# Maximum shift of a host atom and outward shift of the neighbours of nitrogen vacancies

This table brings together 15 nitrogen vacancies and their maximum shift of a host atom and outward shift of the neighbours. The numbers come from PBEsol calculations run in VASP.

```
crystal     crystal structure                                                                                       defect  max. shift of a host atom (Å)  mean outward shift of neighbours (Å)
TaN                   WC type                                                                  N vacancy, cell of 35 atoms                           0.01                                   0.0
B2PN                      R3m                                                                  N vacancy, cell of 27 atoms                           1.68                                  -0.4
AlGa3In4N8               P3m1                                                    N vacancy (site 4 of 8), cell of 47 atoms                           0.19                                  -0.1
AlIn5N6                  P3m1                                                    N vacancy (site 5 of 6), cell of 35 atoms                           0.10                                  -0.1
ScAl2Ga3N6                 Cm                                          N vacancy (next to 2 Al and 2 Ga), cell of 35 atoms                           0.14                                   0.0
AlGaIn6N8                P3m1                                                    N vacancy (site 3 of 4), cell of 31 atoms                           0.22                                   0.0
TaMoN2                   P3m1                                                    N vacancy (site 3 of 4), cell of 31 atoms                           0.07                                   0.0
Ge2SiN4                    Cc                                                    N vacancy (site 3 of 4), cell of 27 atoms                           0.25                                  -0.1
Ti2TaWN2                 P4mm                                     N vacancy (next to 4 Ta, 1 Ti and 1 W), cell of 23 atoms                           0.41                                  -0.1
Si3N4                    P31c                                                    N vacancy (site 1 of 4), cell of 27 atoms                           0.20                                  -0.1
Ga2AsN                   P3m1                                                                  N vacancy, cell of 35 atoms                           1.57                                  -0.2
Sc2AlInN4                R-3m                                          N vacancy (next to 3 In and 3 Sc), cell of 31 atoms                           0.07                                   0.0
GaAlN2                     Cm                                                    N vacancy (site 1 of 6), cell of 35 atoms                           0.13                                  -0.1
Zr4CN3                  Pm-3m                                                                  N vacancy, cell of 31 atoms                           0.09                                   0.1
ScInN2                   P3m1  N vacancy (next to 1 In and 3 Sc), −1% biaxial strain in the (0001) plane, cell of 35 atoms                           0.24                                   0.0
```

No crystal here goes above the maximum shift of a host atom of the N vacancy in B2PN, which is 1.68 Å, or below that of the N vacancy in TaN, which is 0.01 Å. If you sort the crystals by maximum shift of a host atom, the outward shift of the neighbours generally falls as you go, if not at every single step. Not all crystals follow this pattern. The maximum shift of a host atom is larger for the N vacancy in ScInN2 (0.24 Å) than for the N vacancy in AlIn5N6 (0.10 Å), whereas the outward shift of the neighbours of the N vacancy in ScInN2 (0.0 Å) is larger than that of the N vacancy in AlIn5N6 (-0.1 Å).